## Computed formation energy, mean nearest-neighbour distance and density: crystals of space group P-3m1

The table lists the formation energy, mean nearest-neighbour distance and density of 13 crystals of space group P-3m1, as calculated with SevenNet-l3i5 in SevenNet 0.13.0. The mean atomic mass column is obtained from the formula alone, not from the calculations.

```
crystal	formation energy (eV/atom)	mean nearest-neighbour distance (Å)	mean atomic mass (u)	density (g/cm³)
LaAl2Ge2	-0.4839	2.690	68	4.918
HfNbC2	-0.3663	2.320	74	9.759
ZnNiSn2	-0.1802	2.600	90	7.513
Sc2GaInO6	-2.4541	2.088	37	4.870
CuAu5Sn6	-0.1663	2.813	147	10.547
HfTi2N3	-1.7581	2.167	53	8.461
Sr3Nb2SnO9	-2.5317	2.207	47	5.690
HfTiVN3	-1.5021	2.133	53	8.846
Sc2BN3	-0.7212	2.072	24	4.219
LaLuAl2O6	-3.1808	1.951	46	6.156
HfMo2C3	-0.3121	2.211	68	10.151
CuPd	-0.0596	2.574	85	10.265
BaCa2Ta3O9	-2.7988	2.160	60	7.443
```

In general, the mean atomic mass is higher where the mean nearest-neighbour distance is larger. An exception is found for LaAl2Ge2 and CuPd: the mean nearest-neighbour distance of LaAl2Ge2 is larger (2.690 Å against 2.574 Å), yet its mean atomic mass is lower (68 u against 85 u). For CuAu5Sn6, a mean nearest-neighbour distance of 2.813 Å is calculated, which is the largest in the table. The smallest mean nearest-neighbour distance is that of LaLuAl2O6, 1.951 Å.